## Crystals of 5 elements: Young's modulus, elastic constant C12 and elastic constant C44

All values in the table are calculated. They cover the Young's modulus, elastic constant C12 and elastic constant C44 of 7 crystals of 5 elements and come from MACE-MPA-0 runs in MACE.

| crystal | Young's modulus (GPa) | C12 (GPa) | C44 (GPa) |
|---|---|---|---|
| BaSrHfGeO6 (F-43m) | 246 | 100.85 | 107 |
| Ba4AlGa3Si4H4 (P3m1) | 81 | 30.94 | 38 |
| MgAlGa3CdO8 (R3m) | 173 | 119.04 | 58 |
| LaNbAlPbO6 (F-43m) | 160 | 140.42 | 50 |
| Li4TaNb2BiO12 (R3) | 156 | 52.93 | 62 |
| Zn3HgTe2SeS (P3m1) | 41 | 34.64 | 14 |
| Al2Ga3InP3N3 (P31m) | 117 | 53.09 | 41 |

Of these crystals, BaSrHfGeO6 has the highest Young's modulus, at 246 GPa, whilst Zn3HgTe2SeS has the lowest Young's modulus, at 41 GPa. The Young's modulus generally follows the elastic constant C44: where one is higher, the other is usually higher. Compare Li4TaNb2BiO12 and MgAlGa3CdO8: 62 GPa against 58 GPa for the elastic constant C44, but 156 GPa against 173 GPa for the Young's modulus, so the Young's modulus of Li4TaNb2BiO12 is lower despite its higher elastic constant C44. Averaged over the 4 crystals that contain oxygen, the Young's modulus is 184 GPa. For the others it is 80 GPa.